For 11 films that contain sodium, the work function and surface energy given in the table were obtained from PBEsol calculations performed with VASP.

```
crystal          crystal structure    film  work function (eV)  surface energy (J/m²)
Na2LiNi3O6(001)                P-1  12.4 Å                 3.5                   0.53
NaNiSe2(001)                  C2/c   4.9 Å                 4.9                   0.47
NaBi3(0001)               P6_3/mmc  11.2 Å                 3.7                   0.34
NaMoO2(11-20)                 R-3m   8.5 Å                 2.4                   1.24
NaRhO2(11-20)                 R-3m   9.4 Å                 3.7                   1.91
NaCd(010)                     Pmmn   7.8 Å                 3.0                   0.33
Na3Sn(100)                  I4/mmm   7.2 Å                 2.5                   0.35
Na6ZnSn2(010)                 C2/m   8.1 Å                 3.2                   0.44
Ba3NaN(11-20)             P6_3/mmc   8.3 Å                 2.6                   0.29
NaMoF6(001)                  Fm-3m  12.5 Å                 5.4                   0.08
NaSi2(001)                  P4_132   8.0 Å                 3.0                   0.57
```

The surface energy does not follow the work function in any evident way across this set. Of all entries, NaMoF6(001) shows the largest work function, 5.4 eV, and NaMoO2(11-20) the smallest, 2.4 eV.